# Fermi velocity and lattice parameter a of crystals with the fluorite structure that contain silicon, calculated values

For this sheet I ran r2SCAN calculations in VASP 6.6.1 on 9 crystals with the fluorite structure that contain silicon. The table gives the resulting Fermi velocity and lattice parameter a.

| crystal | mean Fermi velocity (×10⁵ m/s) | a (Å) |
|---|---|---|
| CaSi2 | 6.03 | 6.62 |
| SiPb2 | 7.77 | 7.07 |
| NiSi2 | 6.75 | 5.38 |
| MoSi2 | 4.61 | 5.83 |
| ZrSi2 | 4.93 | 6.29 |
| FeSi2 | 4.33 | 5.34 |
| PtSi2 | 7.13 | 5.77 |
| CoSi2 | 7.91 | 5.31 |
| CrSi2 | 7.40 | 5.70 |

I find the largest lattice parameter a for SiPb2 (7.07 Å) and the smallest for CoSi2 (5.31 Å). I looked for a connection between the lattice parameter a and the Fermi velocity but see none that is clear.